## Mean nearest-neighbour distance and density for a set of crystals of space group P-6m2

This table contains 9 crystals of space group P-6m2. Their mean nearest-neighbour distance and density were computed with PBEsol+D3 in SIESTA. The mean atomic mass listed in the table is obtained from the formula alone.

| crystal | mean atomic mass (u) | mean nearest-neighbour distance (Å) | density (g/cm³) |
|---|---|---|---|
| Na3AgC2O6 | 25 | 1.682 | 3.44 |
| MgZnSe2 | 62 | 2.519 | 4.43 |
| MgZnO2 | 30 | 2.008 | 4.54 |
| Ga2TeSe | 87 | 2.503 | 5.30 |
| AlGaIn2Se6 | 80 | 2.569 | 5.44 |
| GaTe | 99 | 2.549 | 5.53 |
| GaInTe2 | 110 | 2.674 | 5.70 |
| AlGaAg2O4 | 47 | 1.990 | 6.87 |
| Sr2Au2AsP | 113 | 2.770 | 8.17 |

As a rule, crystals whose mean nearest-neighbour distance is larger also have a higher mean atomic mass. The tendency is not followed by MgZnSe2 and Ga2TeSe. Although the mean nearest-neighbour distance of MgZnSe2 is larger (2.519 Å against 2.503 Å), its mean atomic mass is lower than that of Ga2TeSe (62 u against 87 u).

Nearly equal mean nearest-neighbour distance (2.519 Å for MgZnSe2, 2.549 Å for GaTe) does not imply similar mean atomic mass here, as the values of 62 u and 99 u show. Among the crystals listed, Sr2Au2AsP has the largest mean nearest-neighbour distance, at 2.770 Å, and Na3AgC2O6 the smallest, at 1.682 Å.